Unnamed-code calculations with PBEsol give the Fermi velocity and volume per atom of the 17 crystals of space group P3m1 listed here.

```json
[
  {"crystal": "AgHgI2", "mean Fermi velocity (×10⁵ m/s)": 2.12, "volume per atom (Å³)": 37.85},
  {"crystal": "SnTeSe", "mean Fermi velocity (×10⁵ m/s)": 7.16, "volume per atom (Å³)": 26.90},
  {"crystal": "GaAgTe2", "mean Fermi velocity (×10⁵ m/s)": 5.16, "volume per atom (Å³)": 26.37},
  {"crystal": "InBSb2", "mean Fermi velocity (×10⁵ m/s)": 4.86, "volume per atom (Å³)": 25.25},
  {"crystal": "InAgS2", "mean Fermi velocity (×10⁵ m/s)": 2.19, "volume per atom (Å³)": 24.12},
  {"crystal": "YAgTeO", "mean Fermi velocity (×10⁵ m/s)": 3.09, "volume per atom (Å³)": 22.41},
  {"crystal": "ZrWC", "mean Fermi velocity (×10⁵ m/s)": 2.13, "volume per atom (Å³)": 14.11},
  {"crystal": "TaCo2Cu", "mean Fermi velocity (×10⁵ m/s)": 2.81, "volume per atom (Å³)": 12.75},
  {"crystal": "CuRh", "mean Fermi velocity (×10⁵ m/s)": 3.41, "volume per atom (Å³)": 12.64},
  {"crystal": "CoCu2Ru", "mean Fermi velocity (×10⁵ m/s)": 3.17, "volume per atom (Å³)": 11.79},
  {"crystal": "B2SbN", "mean Fermi velocity (×10⁵ m/s)": 4.34, "volume per atom (Å³)": 11.76},
  {"crystal": "NbVN2", "mean Fermi velocity (×10⁵ m/s)": 2.75, "volume per atom (Å³)": 11.60},
  {"crystal": "ZnCuO2", "mean Fermi velocity (×10⁵ m/s)": 2.28, "volume per atom (Å³)": 11.44},
  {"crystal": "MoSiC2", "mean Fermi velocity (×10⁵ m/s)": 3.59, "volume per atom (Å³)": 11.41},
  {"crystal": "CoNiCu", "mean Fermi velocity (×10⁵ m/s)": 3.06, "volume per atom (Å³)": 10.68},
  {"crystal": "MnFeCo", "mean Fermi velocity (×10⁵ m/s)": 2.91, "volume per atom (Å³)": 10.05},
  {"crystal": "NbVCO", "mean Fermi velocity (×10⁵ m/s)": 3.06, "volume per atom (Å³)": 9.86}
]
```

Here the Fermi velocity does not follow the volume per atom in any evident way. Crystals that contain tellurium (3 in total) average 5.14 ×10⁵ m/s in Fermi velocity, the others 3.05 ×10⁵ m/s.